### Table of ionisation energy, band gap and electron affinity for sheets that contain selenium

This table lists the ionisation energy, band gap and electron affinity of 6 sheets that contain selenium, which I calculated with PBEsol in Quantum ESPRESSO. All structures come from an earlier relaxation with PBE+D3(BJ), and I used them as they were.

\begin{tabular}{lrrrr}
\hline
crystal & form & ionisation energy (eV) & band gap (eV) & electron affinity (eV) \\
\hline
ZrHf3Se4S4 & 2 layers & 5.7 & 0.57 & 5.2 \\
As2Se3 & 3 layers & 5.1 & 0.36 & 4.8 \\
PtSnSe4 & single layer & 5.4 & 0.77 & 4.7 \\
PtSe2 & single layer & 5.7 & 1.32 & 4.4 \\
MoSe2 & turned 180°, Se over Se & 5.3 & 1.40 & 3.9 \\
WSe2 & 4 layers & 4.9 & 0.98 & 3.9 \\
\hline
\end{tabular}

I see a tendency for crystals with a larger electron affinity to have a smaller band gap, with some exceptions. ZrHf3Se4S4 has a larger electron affinity than As2Se3 (5.2 eV against 4.8 eV), yet its band gap is larger (0.57 eV against 0.36 eV). I find the largest band gap for MoSe2 (1.40 eV) and the smallest band gap for As2Se3 (0.36 eV).